**Computed Debye temperature, elastic constant C33 and bulk modulus of crystals of space group I-4**

We calculated Debye temperature, elastic constant C33 and bulk modulus for 16 crystals of space group I-4. The method was PET-OMAD-S. The program was UPET. The results are listed below.

| crystal | elastic Debye temperature (K) | C33 (GPa) | bulk modulus (GPa) |
|---|---|---|---|
| ZrSnSe4 | 99 | 25 | 11.07 |
| Zn2SiSnBi4 | 161 | 58 | 42.53 |
| ZrCuAgHgS4 | 189 | 79 | 68.46 |
| AlPSe4 | 194 | 34 | 19.31 |
| CaGa2Se4 | 194 | 24 | 26.82 |
| GaAuSiSe4 | 208 | 64 | 39.27 |
| GaAgSiSe4 | 213 | 53 | 35.45 |
| In2CdS4 | 219 | 45 | 29.54 |
| Zn2SiSnSb4 | 233 | 73 | 50.91 |
| HfZnCu2S4 | 239 | 101 | 82.72 |
| AlGaHgS4 | 266 | 57 | 39.82 |
| ZnAl2Se4 | 284 | 69 | 41.20 |
| Cd2SiSnP4 | 315 | 97 | 71.92 |
| Cd2SiGeP4 | 343 | 100 | 76.24 |
| BeSO4 | 548 | 89 | 31.98 |
| Mg2SiSnN4 | 587 | 175 | 147.37 |

The bulk modulus ranges from 11.07 GPa for ZrSnSe4 to 147.37 GPa for Mg2SiSnN4. The elastic constants C33 mostly follow the bulk moduli. A crystal with a higher bulk modulus usually has a higher elastic constant C33.

Zn2SiSnBi4 and BeSO4 run against this tendency. The bulk modulus of Zn2SiSnBi4 is higher, at 42.53 GPa against 31.98 GPa. Yet its elastic constant C33 is lower, at 58 GPa against 89 GPa. The 6 crystals that contain selenium have a mean bulk modulus of 28.85 GPa. The others have a mean of 64.15 GPa.